### Table of mean nearest-neighbour distance, density of states near the Fermi level and formation energy for crystals of three elements

For 11 crystals of three elements, the mean nearest-neighbour distance, density of states near the Fermi level and formation energy were calculated with PBE in CP2K and are given below. The mean atomic mass is not a result of the calculations. It follows from the formula.

```
crystal,mean atomic mass (u),mean nearest-neighbour distance (Å),DOS within 0.2 eV of the Fermi level (states/eV per atom),formation energy (eV/atom)
Ti3AlRh4 (Im-3m),73,2.67,1.250,-0.79
NbAsI (Cm),98,2.64,0.564,-0.24
ScInO3 (cubic perovskite),42,2.20,0.540,-1.78
Al5CoNi (Cm),36,2.52,0.527,-0.21
YGa3Pt (I-4m2),99,2.63,0.432,-0.69
SrPd2Sb2 (I4/mmm),109,2.90,0.400,-0.64
GaInAs2 (P4/mmm),84,2.83,0.397,0.11
GeSn2Pb5 (Pmm2),168,2.88,0.228,0.18
CaZn2Si2 (P4/nmm),45,2.62,0.210,-0.24
LiCu2P2 (I4/mmm),39,2.40,0.203,-0.33
LiInO (P4/mmm),46,2.19,0.164,-1.11
```

Crystals with a larger mean nearest-neighbour distance tend to have a higher mean atomic mass as well. Al5CoNi and LiInO do not follow this: Al5CoNi has the larger mean nearest-neighbour distance (2.52 Å against 2.19 Å), but its mean atomic mass is lower (36 u against 46 u). Ti3AlRh4 and YGa3Pt also depart from the trend. The mean nearest-neighbour distance of Ti3AlRh4 is larger, 2.67 Å compared with 2.63 Å, but its mean atomic mass of 73 u is lower than the 99 u of YGa3Pt. SrPd2Sb2 has the largest mean nearest-neighbour distance in the table (2.90 Å), and LiInO has the smallest mean nearest-neighbour distance (2.19 Å). The mean nearest-neighbour distance of YGa3Pt (2.63 Å) is close to that of CaZn2Si2 (2.62 Å). Their mean atomic masses, 99 u and 45 u, are not.